Outward shift of the neighbours and maximum shift of a host atom of point defects in crystals that contain indium

The values below are calculated, not measured. They give the outward shift of the neighbours and maximum shift of a host atom of 10 point defects in crystals that contain indium, from PET-OMat-S runs in UPET 0.3.1.

| crystal | crystal structure | defect | mean outward shift of neighbours (Å) | max. shift of a host atom (Å) |
|---|---|---|---|---|
| Al5InN6 | P3m1 | N vacancy (site 1 of 6), cell of 47 atoms | 0.01 | 0.03 |
| YScInN3 | P3m1 | In-on-Sc antisite, cell of 24 atoms | 0.05 | 0.07 |
| YSc2In3N6 | Cm | Y-on-Sc antisite (site 1 of 2), cell of 24 atoms | 0.07 | 0.07 |
| Al4InAs2P3 | R3m | As-on-P antisite (next to 4 Al), cell of 40 atoms | 0.06 | 0.07 |
| Sc3InN4 | Pm-3m | N vacancy (next to 6 Sc), cell of 31 atoms | 0.07 | 0.07 |
| ScInN2 | R-3m | In vacancy, cell of 27 atoms | 0.13 | 0.13 |
| Ga3InN4 | P6_3mc | Ga-on-In antisite, cell of 48 atoms | -0.15 | 0.15 |
| Al3Ga2In2Sb7 | R3m | In-on-Al antisite (site 3 of 3), cell of 42 atoms | 0.12 | 0.16 |
| YAl2InN4 | P3m1 | In vacancy, cell of 31 atoms | 0.14 | 0.17 |
| Sc2AlInO6 | R3 | In vacancy, cell of 39 atoms | 0.18 | 0.43 |

The table shows a trend. When the outward shift of the neighbours is larger, the maximum shift of a host atom is mostly larger too. Compare the Y-on-Sc antisite in YSc2In3N6 and the Ga-on-In antisite in Ga3InN4: outward shift of the neighbours 0.07 Å and -0.15 Å, maximum shift of a host atom 0.07 Å and 0.15 Å. Here the crystal with the larger outward shift of the neighbours has the smaller maximum shift of a host atom, against the trend. Of all crystals here, the In vacancy in Sc2AlInO6 has the largest outward shift of the neighbours. Its value is 0.18 Å. The smallest outward shift of the neighbours belongs to the Ga-on-In antisite in Ga3InN4, with -0.15 Å.